The table lists the density and volume per atom of 11 crystals with the diamond structure, calculated with PBE in VASP 6.6.1.

| crystal | density (g/cm³) | volume per atom (Å³) |
|---|---|---|
| Re | 13.8 | 22.41 |
| Ta | 10.5 | 28.50 |
| Mo | 6.9 | 23.05 |
| Fe | 6.5 | 14.33 |
| Nb | 6.0 | 25.83 |
| Ni | 5.9 | 16.57 |
| In | 5.0 | 38.21 |
| Ba | 3.8 | 60.00 |
| N | 2.5 | 9.13 |
| O | 2.5 | 10.65 |
| S | 2.2 | 24.11 |

For these crystals, the volume per atom is not a useful indicator of the density. Dividing the mean atomic mass in u by the volume per atom in Å³ and multiplying by 1.6605 yields the density in g/cm³. Of all entries, Ba has the largest volume per atom (60.00 Å³). The smallest belongs to N (9.13 Å³).